This section collects density and volume per atom for 9 crystals that contain nickel. The values are results of r2SCAN calculations carried out with VASP 6.6.1. The mean atomic mass listed in the table is not a calculated result. It follows directly from the chemical formula.

```
crystal        structure  density (g/cm³)  volume per atom (Å³)  mean atomic mass (u)
NiAg10PdSn4         Fmm2            9.902                  18.0                 107.4
FeCoNiPt            P4mm           12.198                  12.5                  92.1
NiRu3              P-6m2           11.613                  12.9                  90.5
TaNi3Si3Ge            Pm            7.994                  13.3                  64.2
CoNi2PdSi2Ge2       Pmm2            7.875                  12.8                  60.5
Ni4SiGe3              Pm            7.715                  12.9                  60.1
Al2Ni2Cu3Ag         Pmm2            7.829                  12.5                  58.7
Al6CoNi4Pt        P4/mmm            7.433                  12.1                  54.2
NiRh2O4           spinel            7.140                  10.9                  46.9
```

Of all entries, NiRh2O4 shows the smallest volume per atom, 10.9 Å³, and NiAg10PdSn4 the largest, 18.0 Å³. When the crystals are compared pairwise, the one with the larger volume per atom mostly has the higher mean atomic mass too. Not every pair follows the rule. For Ni4SiGe3 the volume per atom is 12.9 Å³ and for FeCoNiPt it is 12.5 Å³, yet the mean atomic mass of Ni4SiGe3 (60.1 u) is lower than that of FeCoNiPt (92.1 u).